For this screening we calculated the minimum direct gaps of 6 crystals of space group Cmmm using GLLB-SC as implemented in GPAW, and the results are collected in the table. The geometries used here come from an earlier relaxation with r2SCAN. Mean atomic masses are included for reference. They come from the formulas, not from the calculations.

```
crystal  minimum direct gap (eV)  mean atomic mass (u)
Sc3GaN4                     1.99                    33
HfTi3O8                     4.09                    38
TiSnO4                      3.84                    38
ZrSnO4                      4.75                    46
Sr2Cl2O                     7.48                    52
HfSnO4                      4.91                    60
```

There is a general tendency for a larger minimum direct gap to come with a higher mean atomic mass, with some exceptions. Not every crystal fits, though. HfSnO4 has a mean atomic mass of 60 u against 52 u for Sr2Cl2O, but its minimum direct gap, at 4.91 eV, is smaller than the 7.48 eV of Sr2Cl2O.